The table below lists the volume per atom, density and formation energy of 16 crystals of space group Pm, all calculated with rVV10 in the unnamed code.

```
crystal	volume per atom (Å³)	density (g/cm³)	formation energy (eV/atom)
Al4B4AsN7	12.59	2.673	-0.78
Ag2C2SN2O	17.40	3.767	-0.04
CrMo3O12	12.67	4.357	-1.98
Nb2S3O	18.90	4.363	-1.46
NbSO	17.13	4.555	-1.77
TiSnPb2S6	26.12	4.916	-0.73
Ge6Sn2Te3Se5	27.84	5.408	-0.23
NbMoSe2S2	20.74	5.482	-0.87
Al2Bi2Te3S3	27.70	5.701	-0.45
Ga2Bi2Te3S3	27.89	6.170	-0.30
In2Bi2Te3S3	29.91	6.255	-0.36
SnPbTeSe	32.59	6.784	-0.42
Mo3SnTe8	27.94	7.070	-0.05
SnPb3Te2Se2	33.21	7.208	-0.44
Pb4S3O	26.52	7.364	-0.73
Hg3SnTe2Se2	28.31	8.312	-0.14
```

Of all the entries, SnPb3Te2Se2 shows the largest volume per atom (33.21 Å³) and Al4B4AsN7 the smallest (12.59 Å³). As a rough rule in this table, the density is higher for crystals whose volume per atom is larger, although not every pair follows it. This does not hold for In2Bi2Te3S3 and Pb4S3O: the volume per atom of In2Bi2Te3S3 is larger (29.91 Å³ compared with 26.52 Å³), but its density is lower, 6.255 g/cm³ against 7.364 g/cm³. Mean atomic mass divided by volume per atom gives the density. Working in u and Å³, the result is multiplied by 1.6605 to express it in g/cm³. For TiSnPb2S6 and Pb4S3O the volume per atom is practically the same (26.12 Å³ and 26.52 Å³), whereas the density comes out at 4.916 g/cm³ and 7.364 g/cm³ respectively. For the 8 crystals that contain tellurium, the mean volume per atom is 29.42 Å³. The rest of the table averages 19.01 Å³. Going down the group in the series Al2Bi2Te3S3 27.70 Å³, Ga2Bi2Te3S3 27.89 Å³, In2Bi2Te3S3 29.91 Å³, the volume per atom rises at every step.

These results do not show whether each crystal can be made in practice, and some of them exist only on paper.